### Calculated values of maximum shift of a host atom and outward shift of the neighbours for tungsten vacancies

For 10 tungsten vacancies, the maximum shift of a host atom and outward shift of the neighbours were calculated with PET-MAD-S 1.6+D3(BJ), using UPET 0.3.1. The results are collected in the following table.

```
crystal,crystal structure,defect,max. shift of a host atom (Å),mean outward shift of neighbours (Å)
WMoS4,P-6m2,"W vacancy, cell of 23 atoms",0.1,0.00
W2Se3S,Pmn2_1,"W vacancy (next to 3 S and 3 Se), cell of 23 atoms",0.4,0.04
WSeS,P-3m1,"W vacancy (next to 6 S), cell of 35 atoms",0.1,0.06
W2TeS3,P3m1,"W vacancy (next to 3 S and 3 Te), cell of 23 atoms",0.2,-0.02
WMoTeSe3,P3m1,"W vacancy, cell of 23 atoms",0.2,-0.02
W3MoS8,P-6m2,"W vacancy (site 2 of 2), cell of 47 atoms",0.1,0.00
WTeSe,P6_3mc,"W vacancy, cell of 23 atoms",0.2,-0.01
W3MoSe7S,P3m1,"W vacancy (site 3 of 3), cell of 35 atoms",0.1,0.03
W4Se5S3,Pm,"W vacancy (site 2 of 4), cell of 23 atoms",0.4,0.02
W2SeS3,P3m1,"W vacancy (next to 6 S), cell of 23 atoms",0.1,0.01
```

Between the maximum shift of a host atom and the outward shift of the neighbours, no clear relation could be made out for these crystals. For the 3 crystals that contain tellurium, the mean outward shift of the neighbours was -0.02 Å. For the rest of the table it was 0.02 Å.